The following values of transverse speed of sound, lattice parameter a, longitudinal speed of sound and elastic constant C12 were computed for 11 crystals with the rock-salt structure. All calculations were performed with LDA in GPAW.

```
crystal  transverse speed of sound (km/s)  a (Å)  longitudinal speed of sound (km/s)  C12 (GPa)
MgO                                   6.1  4.163                                 9.8       96.3
GaN                                   5.0  4.209                                 8.3      179.6
GeC                                   4.2  4.311                                 7.2      134.7
TaN                                   3.0  4.342                                 6.0      150.3
TaC                                   4.0  4.409                                 6.7      134.1
SrO                                   3.5  5.077                                 6.0       51.8
NbGe                                  2.8  5.156                                 5.5       49.2
ZrGe                                  2.8  5.365                                 5.3       36.6
MgSe                                  3.3  5.390                                 5.5       36.1
GeSe                                  2.9  5.508                                 4.8        6.7
GaTe                                  1.9  5.745                                 3.7       34.2
```

The lattice parameter a ranges from 4.163 Å for MgO to 5.745 Å for GaTe. As a rule, though not without exceptions, the lattice parameter a is smaller for those crystals whose longitudinal speed of sound is higher. An exception to this is found in TaC and TaN. The longitudinal speed of sound of TaC is higher (6.7 km/s against 6.0 km/s), yet its lattice parameter a is larger, at 4.409 Å compared with 4.342 Å.